We collect here the volume per atom and density of 6 crystals of the CsCl type that contain ruthenium. HSE06 calculations in VASP 6.6.1 provide every value.

\begin{tabular}{lrr}
\hline
crystal & volume per atom (Å³) & density (g/cm³) \\
\hline
AlRu & 13.12 & 8.10 \\
RuSi & 12.19 & 8.80 \\
GaRu & 13.43 & 10.56 \\
RuGe & 13.47 & 10.71 \\
AgRu & 15.18 & 11.43 \\
PtRu & 14.50 & 16.96 \\
\hline
\end{tabular}

Of all entries, AgRu shows the largest volume per atom (15.18 Å³), while RuSi shows the smallest (12.19 Å³). The density and the volume per atom mostly rise together in this table. RuSi and AlRu run against this trend: RuSi has the higher density (8.80 g/cm³ against 8.10 g/cm³), yet its volume per atom is smaller, 12.19 Å³ against 13.12 Å³. The mean atomic mass divided by the volume per atom gives the density. In practice, the mass enters in u and the volume in Å³, and a factor of 1.6605 converts to g/cm³.